**Band gap, volume per atom and density of crystals of space group I4_1/amd**

Below you'll find band gap, volume per atom and density for 14 crystals of space group I4_1/amd. These are calculated values. I used SIESTA with WC.

```
crystal   band gap (eV)  volume per atom (Å³)  density (g/cm³)
Au2Pb               0.0                21.370             15.6
LiIn2Ge2            0.0                23.117              5.5
TiAl2               0.0                15.670              3.6
Sn                  0.0                27.528              7.2
LiAg                0.0                15.648              6.1
BaCu2O2             1.4                16.090              6.1
BaAu2O2             1.6                18.649             10.0
BaAg2O2             1.7                18.148              7.0
TiO2                2.0                11.342              3.9
CaCrO4              2.3                13.603              3.2
ScVO4               2.6                11.632              3.8
LaVO4               3.0                15.102              4.7
LiGaO2              3.0                 8.901              5.1
SiO2                5.8                 8.715              3.8
```

Volume per atom and band gap tend to go opposite ways. Where the volume per atom is larger, the band gap is usually smaller. The trend breaks for BaAu2O2 and LiAg. Their volumes per atom are 18.649 Å³ and 15.648 Å³, their band gaps 1.6 eV and 0.0 eV. So BaAu2O2 has the larger volume per atom but a larger band gap. The series BaCu2O2 1.4 eV, BaAg2O2 1.7 eV, BaAu2O2 1.6 eV changes just one element, down a group. Here the band gap neither rises nor falls steadily. Of these crystals, 9 contain oxygen. Their mean band gap is 2.6 eV, against 0.0 eV for the rest.